Computed volume per atom and formation energy across crystals of four elements

Below are 9 crystals of four elements with their volume per atom and formation energy. Each value was computed in MACE at the MACE-MPA-0 level.

```
crystal      structure  volume per atom (Å³)  formation energy (eV/atom)
LaMn2Ge2C       P4/mmm                 15.21                       -0.42
In2SiGeO7         C2/m                 12.95                       -2.10
Sr2Au2AsP        P-6m2                 24.37                       -0.92
Ti2Si3Sn2C3        R3m                 15.63                        0.24
Al2GaIn3As6      P-4m2                 26.47                       -0.32
ZrHf2TiN4           Cm                 11.35                       -1.78
CaHfAl2O6       P4/mmm                  9.98                       -3.04
CdBiS2Br          C2/m                 26.33                       -0.63
Hf3Ti3Al2Pt       Amm2                 18.61                       -0.40
```

A higher formation energy usually goes with a larger volume per atom in this table. Not all pairs follow the trend. Ti2Si3Sn2C3 has a higher formation energy than CdBiS2Br (0.24 eV/atom vs. -0.63 eV/atom). Its volume per atom is smaller, though: 15.63 Å³ vs. 26.33 Å³.